All values in the table come from PET-OMAD-S calculations in UPET, and they cover the minimum optical phonon frequency and lattice parameter a of 7 crystals of space group R-3c that contain aluminium.

```
crystal  min. optical phonon at Γ (cm⁻¹)   a (Å)
Al2O3                              305.4  4.7764
AlH3                               273.5  4.3402
Al2S3                              168.0  6.0286
AlBO3                              268.4  4.4776
Al2Se3                             104.2  6.3984
NbAl5                              154.7  4.9802
AlCl3                              116.8  5.9093
```

Looking at minimum optical phonon frequency, Al2O3 comes out highest at 305.4 cm⁻¹ and Al2Se3 lowest at 104.2 cm⁻¹. On the whole, the lattice parameter a falls as the minimum optical phonon frequency rises in this table. Compare Al2O3 with AlH3. The minimum optical phonon frequency of Al2O3 is higher (305.4 cm⁻¹ against 273.5 cm⁻¹), and still its lattice parameter a of 4.7764 Å is larger than that of AlH3, which is 4.3402 Å.